We start from a table of 6 crystals that contain hafnium. The columns give the formation energy, density and mean nearest-neighbour distance, which were obtained from TPSS calculations run in VASP 6.6.1.

| crystal | formation energy (eV/atom) | density (g/cm³) | mean nearest-neighbour distance (Å) |
|---|---|---|---|
| Hf2CN4 (P-3m1) | -1.169 | 8.17 | 1.721 |
| HfZnO3 (R3c) | -2.683 | 8.32 | 2.025 |
| HfO2 (Pbca) | -3.573 | 8.89 | 2.052 |
| Sr2HfGeO6 (Fm-3m) | -2.907 | 6.91 | 2.110 |
| Sr2HfTiO6 (P4/mmm) | -3.305 | 6.29 | 2.148 |
| HfV2 (cubic Laves) | 0.035 | 9.79 | 2.709 |

The mean nearest-neighbour distance and the density do not seem to follow each other here in any clear way. The mean nearest-neighbour distance ranges from 1.721 Å for Hf2CN4 up to 2.709 Å for HfV2.